# Calculated band gaps for crystals that contain magnesium

Using PBE in CP2K 2026.2, the band gaps were calculated for 16 crystals that contain magnesium, and the results are tabulated below. Each structure had first been relaxed with PBEsol. The mean atomic mass column follows directly from each formula and was not calculated.

```
crystal                band gap (eV)  mean atomic mass (u)
Mg2CdWTe6 (Fm-3m)              0.000                   111
MgNiBi (half-Heusler)          0.000                    97
MgAg2 (Cmcm)                   0.000                    80
BaMgGe (P4/nmm)                0.000                    78
Mg3Pb3SeS5 (P3m1)              0.589                    78
BaMgS2 (P4/mmm)                0.808                    56
BaSrMgO3 (Imm2)                1.511                    50
Mg3Zn2HgO6 (C2)                0.979                    42
MgZn2CdO4 (P2/m)               0.566                    41
Mg2HfTiO6 (Fm-3m)              1.230                    37
MgZn2O3 (Cc)                   1.537                    34
Mg2SiSnN4 (Pc)                 2.216                    31
MgZnO2 (R-3m)                  2.591                    30
Mg4SiGe2SnO12 (P1)             0.526                    29
Mg2Sc2AlGaO8 (Pm)              3.711                    26
Mg2SiO4 (Pnma)                 4.778                    20
```

Crystals that contain silicon (3 in the table) average 2.507 eV in band gap, and the rest 1.040 eV. The mean atomic mass and the band gap broadly run in opposite directions: crystals with a higher mean atomic mass generally have a smaller band gap. For BaSrMgO3 and Mg4SiGe2SnO12 the order is different: BaSrMgO3 has the higher mean atomic mass (50 u versus 29 u), while its band gap (1.511 eV) is larger than that of Mg4SiGe2SnO12 (0.526 eV).